Band gaps for crystals that contain scandium

Using Quantum ESPRESSO with HSE06, we calculated the band gaps of 11 crystals that contain scandium, and the results are collected in the table. Before the calculations, each structure was relaxed with r2SCAN. Values of mean atomic mass follow from the formula alone.

```json
[
  {"crystal": "Sc3AlN4 (R-3m)", "band gap (eV)": 1.25, "mean atomic mass (u)": 27},
  {"crystal": "Sc3AlN4 (Cmmm)", "band gap (eV)": 1.31, "mean atomic mass (u)": 27},
  {"crystal": "Sc2S3 (C2/m)", "band gap (eV)": 2.05, "mean atomic mass (u)": 37},
  {"crystal": "ScNb2AlO8 (C222)", "band gap (eV)": 3.20, "mean atomic mass (u)": 32},
  {"crystal": "LaScAl2O6 (P-3m1)", "band gap (eV)": 5.02, "mean atomic mass (u)": 33},
  {"crystal": "LaScO3 (P3m1)", "band gap (eV)": 5.08, "mean atomic mass (u)": 46},
  {"crystal": "YScTaNbO8 (P2)", "band gap (eV)": 5.24, "mean atomic mass (u)": 45},
  {"crystal": "K3ScCl6 (Fm-3m)", "band gap (eV)": 5.65, "mean atomic mass (u)": 37},
  {"crystal": "YScO3 (P2_1/m)", "band gap (eV)": 5.76, "mean atomic mass (u)": 36},
  {"crystal": "NaLiSc2Hf4O12 (Pm)", "band gap (eV)": 5.80, "mean atomic mass (u)": 51},
  {"crystal": "CsRb2ScF6 (I4/m)", "band gap (eV)": 8.03, "mean atomic mass (u)": 46}
]
```

Across the table, band gap mostly increases along with mean atomic mass, so a higher mean atomic mass tends to mean a larger band gap. Consider LaScO3 and YScO3. Although the mean atomic mass of LaScO3 is higher (46 u against 36 u), its band gap is smaller: 5.08 eV against 5.76 eV. Sc2S3 is another exception: its mean atomic mass is higher than that of LaScAl2O6 (37 u vs. 33 u), yet its band gap is smaller (2.05 eV vs. 5.02 eV). Splitting the table, the 4 crystals that contain aluminium average 2.69 eV in band gap, while the others average 5.37 eV.